Here we compare 8 crystals of space group C222 that contain oxygen. We calculate their volume per atom, lattice parameter b and lattice parameter c with LDA, using SIESTA.

| crystal | volume per atom (Å³) | b (Å) | c (Å) |
|---|---|---|---|
| Zr2HfTiO8 | 13.127 | 10.341 | 5.52 |
| ZrHf2NbO8 | 13.418 | 10.256 | 5.60 |
| Hf3VO8 | 12.719 | 10.133 | 5.49 |
| ZrHfTi2O8 | 12.418 | 10.017 | 5.45 |
| Hf2TiVO8 | 12.105 | 9.885 | 5.42 |
| ZrTi3O8 | 11.815 | 9.817 | 5.38 |
| HfTi3O8 | 11.687 | 9.750 | 5.37 |
| Si2GeO6 | 14.210 | 8.874 | 5.64 |

- The volume per atom ranges from 11.687 Å³ for HfTi3O8 to 14.210 Å³ for Si2GeO6.
- If we sort the crystals by volume per atom, they stand in exactly the same order as when we sort them by lattice parameter c.
- On average, the volume per atom is 12.230 Å³ for the 5 crystals that contain titanium and 13.449 Å³ for the others.